With RPBE in VASP, the densities of states near the Fermi level were calculated for 8 crystals of three elements. The table collects the results. Before these calculations, the crystal structures had been relaxed with LDA. Of the listed quantities, only the mean atomic mass is not a calculated result, since the formula fixes it.

```
crystal   structure  mean atomic mass (u)  DOS within 0.2 eV of the Fermi level (states/eV per atom)
VBC           P-6m2                  24.6                                                        0.6
Fe2CoCu        Pmmm                  58.5                                                        0.9
TaNb2N3       P-6m2                  68.1                                                        0.1
NiCu3As2      P-4m2                  66.5                                                        0.4
WMo3N4        P-3m1                  66.0                                                        0.4
Al2CoRu        P2_1                  53.5                                                        0.8
HfVN2         P-6m2                  64.4                                                        0.4
Cu3PtAs2      P-4m2                  89.3                                                        0.4
```

Of all entries, Fe2CoCu has the highest density of states near the Fermi level (0.9 states/eV per atom) and TaNb2N3 the lowest (0.1 states/eV per atom). Crystals with a higher density of states near the Fermi level mostly have a lower mean atomic mass, though not every pair follows this. For Fe2CoCu and VBC the tendency is reversed: density of states near the Fermi level 0.9 states/eV per atom against 0.6 states/eV per atom, mean atomic mass 58.5 u against 24.6 u, so Fe2CoCu has the higher density of states near the Fermi level but the higher mean atomic mass. Averaged over the 3 crystals that contain nitrogen, the density of states near the Fermi level is 0.3 states/eV per atom, against 0.6 states/eV per atom for the rest.